VASP 6.6.1 calculations at the r2SCAN+rVV10 level were carried out for 10 point defects in crystals that contain tellurium, and the resulting defect formation energy and gap between filled and empty levels are tabulated below.

| crystal | crystal structure | defect | defect formation energy (eV) | gap between filled and empty levels (eV) |
|---|---|---|---|---|
| Ge4SnTe4Se | R3m | Sn-on-Ge antisite (site 2 of 4), cell of 30 atoms | −0.4 | 0.616 |
| MoTe2 | R3m | Te vacancy (site 1 of 2), cell of 35 atoms | 2.3 | 0.596 |
| WMo2Te4Se2 | P-6m2 | Mo-on-W antisite, cell of 36 atoms | −0.5 | 0.587 |
| ScGe2SbTe5 | P3m1 | Sb-on-Sc antisite, cell of 36 atoms | 3.1 | 0.560 |
| Mo4Te4Se3S | P3m1 | Te-on-Se antisite (site 2 of 3), cell of 48 atoms | 0.6 | 0.244 |
| Ge2BiSbTe5 | R3m | F interstitial, cell of 37 atoms | −2.2 | 0.000 |
| WMoTe3S | P3m1 | S vacancy, cell of 23 atoms | 3.7 | 0.000 |
| Mo2TeSe3 | P3m1 | Mo-on-Se antisite (site 2 of 3), cell of 24 atoms | 5.1 | 0.000 |
| GeBiSbTe4 | R3m | Ge interstitial, cell of 29 atoms | 2.0 | 0.000 |
| GeSb2Te4 | R3m | Sb-on-Ge antisite, cell of 28 atoms | 0.3 | 0.000 |

For these crystals, the gap between filled and empty levels cannot be judged from the defect formation energy, as no clear trend is seen. Only neutral defects are considered, and the energies are stated for exchange of atoms with the pure elements.